The extinction coefficient at 193 nm and refractive index at 193 nm of crystals that contain sodium

None of the numbers in this table were measured. They are the extinction coefficient at 193 nm and refractive index at 193 nm of 6 crystals that contain sodium, computed with PBEsol in GPAW.

```json
[
  {"crystal": "NaCdF3", "structure": "cubic perovskite", "extinction coefficient at 193 nm": 0.473, "refractive index at 193 nm": 1.5},
  {"crystal": "KNa3H4S4", "structure": "P1", "extinction coefficient at 193 nm": 0.894, "refractive index at 193 nm": 2.0},
  {"crystal": "NaHS", "structure": "Pmc2_1", "extinction coefficient at 193 nm": 0.924, "refractive index at 193 nm": 2.3},
  {"crystal": "K3NaH4S4", "structure": "P1", "extinction coefficient at 193 nm": 0.926, "refractive index at 193 nm": 2.0},
  {"crystal": "NaAlAgBS4", "structure": "I-4", "extinction coefficient at 193 nm": 1.700, "refractive index at 193 nm": 2.4},
  {"crystal": "Na2AlBS4", "structure": "I-4", "extinction coefficient at 193 nm": 2.083, "refractive index at 193 nm": 2.4}
]
```

Crystals with a higher refractive index at 193 nm tend to have a higher extinction coefficient at 193 nm as well. Compare NaHS and K3NaH4S4: the refractive index at 193 nm is higher for NaHS (2.3, against 2.0), while the extinction coefficient at 193 nm is lower (0.924, against 0.926). The extinction coefficient at 193 nm ranges from 0.473 for NaCdF3 up to 2.083 for Na2AlBS4. The 3 crystals that contain hydrogen have a mean extinction coefficient at 193 nm of 0.915, while the rest average 1.419.